**Table of maximum zone-centre phonon frequency without LO shift, density and minimum optical phonon frequency for crystals that contain molybdenum**

For 8 crystals that contain molybdenum, r2SCAN calculations in the unnamed plane-wave code yield the maximum zone-centre phonon frequency without LO shift, density and minimum optical phonon frequency shown in the table.

| crystal | structure | max. phonon at Γ, no LO shift (cm⁻¹) | density (g/cm³) | min. optical phonon at Γ (cm⁻¹) |
|---|---|---|---|---|
| W2MoSi6 | C222 | 423.6 | 8.75 | 162.0 |
| AgMo | Pmma | 204.0 | 10.43 | -123.2 |
| WMoO6 | P4mm | 1029.3 | 5.56 | -225.1 |
| AgMo3 | Pm-3n | 228.6 | 10.41 | 101.1 |
| Ta2CdMo | Heusler | 199.9 | 13.38 | 116.7 |
| WMo3 | P2/m | 264.6 | 12.46 | 138.7 |
| WMoO6 | Amm2 | 985.0 | 5.53 | 82.7 |
| TiMoN2 | P4/mmm | 513.6 | 7.29 | -238.9 |

The maximum zone-centre phonon frequency without LO shift and the density mostly move in opposite directions across the table. WMoO6 (P4mm) and WMoO6 (Amm2) go the other way. WMoO6 (P4mm) has the higher maximum zone-centre phonon frequency without LO shift, 1029.3 cm⁻¹ against 985.0 cm⁻¹, and still its density is higher, 5.56 g/cm³ against 5.53 g/cm³. At 13.38 g/cm³, the density of Ta2CdMo is the highest in the set. WMoO6 (Amm2) has the lowest, 5.53 g/cm³.

The table lists imaginary phonon frequencies as negative values. Any such value shows that the structure is unstable in the form given here.